Table of longitudinal speeds of sound for crystals that contain indium

The longitudinal speeds of sound in this table belong to 15 crystals that contain indium and result from calculations with MACE-MPA-0 in MACE. Note the difference in origin: the calculations give the other values, while the formula gives the mean atomic mass.

```
crystal             longitudinal speed of sound (km/s)  mean atomic mass (u)
In4GeO8 (C2/m)                                     4.7                 50.76
InAg7O4 (C2/m)                                     2.5                 77.83
VInSe4 (P2_1/c)                                    3.9                 80.27
Al2In2SbP3 (Pm)                                    5.1                 62.29
AlGaInP3 (Imm2)                                    6.0                 50.74
ScAlIn2N4 (I-4)                                    6.1                 44.70
ScInO3 (C2/m)                                      6.2                 41.55
ScInN2 (Pmm2)                                      7.0                 46.95
Zn2Al3InO8 (Cm)                                    7.4                 32.47
AlGaIn2Sb4 (P-42m)                                 3.8                101.67
Al3Ga2InP6 (P31m)                                  6.5                 43.42
Nb3In (Pm-3n)                                      4.6                 98.38
AlGa2InSb4 (Pm)                                    3.9                 96.04
Mg2GaIn3O8 (R-3m)                                  6.1                 42.20
Al2In2AsP3 (Pm)                                    5.6                 56.43
```

Sort the table by longitudinal speed of sound, and the mean atomic mass mostly decreases along it. The tendency breaks for ScInN2 and Mg2GaIn3O8. With 7.0 km/s against 6.1 km/s, the longitudinal speed of sound of ScInN2 is higher, yet its mean atomic mass (46.95 u) is higher than that of Mg2GaIn3O8 (42.20 u).

These calculations do not tell us whether all of these crystals can be made. Some of them exist only on paper.